Table of maximum atomic spin moment, defect formation energy and maximum shift of a host atom for manganese vacancies

Here we collect calculated maximum atomic spin moment, defect formation energy and maximum shift of a host atom for 12 manganese vacancies. The calculations used PBEsol and were run in VASP 6.6.1.

| crystal | crystal structure | defect | max. spin moment of an atom (μB) | defect formation energy (eV) | max. shift of a host atom (Å) |
|---|---|---|---|---|---|
| Mn3W3C | Fd-3m | Mn vacancy (12-fold site), cell of 27 atoms | 0.002 | 2.5 | 0.09 |
| ZrMn2 | cubic Laves | Mn vacancy, cell of 23 atoms | 0.749 | 2.5 | 0.05 |
| MnGa4 | Im-3m | Mn vacancy, cell of 29 atoms | 0.731 | 2.3 | 0.13 |
| MnS2 | Pa-3 | Mn vacancy, cell of 23 atoms | 1.438 | 2.3 | 0.09 |
| MnFeNi3Pd3 | P-4m2 | Mn vacancy, cell of 31 atoms | 3.694 | 1.8 | 0.08 |
| Mn3Ge | Cu3Au type | Mn vacancy, cell of 31 atoms | 1.897 | 1.6 | 0.03 |
| MnBe2Co | Heusler | Mn vacancy, cell of 31 atoms | 2.791 | 1.4 | 0.19 |
| MnPd | CsCl type | Mn vacancy, cell of 31 atoms | 3.804 | 0.9 | 0.08 |
| NaMnSb | P4/nmm | Mn vacancy, cell of 23 atoms | 3.588 | 0.8 | 0.14 |
| MnNi2Si | Heusler | Mn vacancy, cell of 31 atoms | 3.225 | 0.4 | 0.10 |
| Mn2Cu2SbAs | P4mm | Mn vacancy (next to 1 As, 4 Cu and 4 Sb), cell of 23 atoms | 3.557 | -0.9 | 0.07 |
| Mn2SO | R-3m | Mn vacancy, cell of 27 atoms | 3.870 | -0.9 | 0.20 |

- Crystals with a higher defect formation energy mostly have a smaller maximum atomic spin moment, though this is a tendency and not a strict rule.
- Compare the Mn vacancy in MnFeNi3Pd3 with the Mn vacancy in MnNi2Si. Although the Mn vacancy in MnFeNi3Pd3 has the higher defect formation energy (1.8 eV versus 0.4 eV), its maximum atomic spin moment of 3.694 μB is larger than the 3.225 μB of the Mn vacancy in MnNi2Si.
- Likewise, the Mn vacancy in MnPd has a higher defect formation energy than the Mn vacancy in Mn2Cu2SbAs (0.9 eV and -0.9 eV), but its maximum atomic spin moment is larger than that of the Mn vacancy in Mn2Cu2SbAs: 3.804 μB for the Mn vacancy in MnPd compared with 3.557 μB for the Mn vacancy in Mn2Cu2SbAs.

All defects considered here are neutral. Their energies refer to exchange of atoms with the pure elements.